**Net spin moments per atom across crystals that contain nickel**

I calculated the net spin moments per atom for 13 crystals that contain nickel with vdW-DF2, using SIESTA, and put the results in the table below. The crystal structures were relaxed beforehand with a different method, PBEsol. Mean atomic mass is just worked out from the formula, so it isn't a computed result like the other columns.

| crystal | mean atomic mass (u) | net moment per atom (μB) |
|---|---|---|
| NiAg2GeO4 (Pmm2) | 51.38 | 0.12 |
| CaHfNi10 (P6/mmm) | 67.12 | 0.12 |
| Al2Ni9Ge (P-3m1) | 54.57 | 0.13 |
| MnFeNiO4 (Imma) | 33.35 | 0.14 |
| ZnNi2O4 (spinel) | 35.25 | 0.29 |
| CoNiPdPt (Pmmm) | 104.78 | 0.83 |
| FeCo2Ni4Au (Pmm2) | 75.68 | 1.02 |
| Mn3Co2Ni4Pt3 (P2/m) | 91.89 | 1.32 |
| Fe5Ni4AgPt2 (Pmm2) | 84.34 | 1.39 |
| Co4Ni (C2/m) | 58.89 | 1.41 |
| Mn2ZnNi3 (P4/mmm) | 58.56 | 1.44 |
| Fe2CoNi (Pmmm) | 57.33 | 1.80 |
| Fe3Ni2 (R-3m) | 56.98 | 1.83 |

The 3 crystals that contain oxygen have a mean net spin moment per atom of 0.18 μB. The rest come to 1.13 μB. In this set, knowing the net spin moment per atom doesn't tell you much about the mean atomic mass.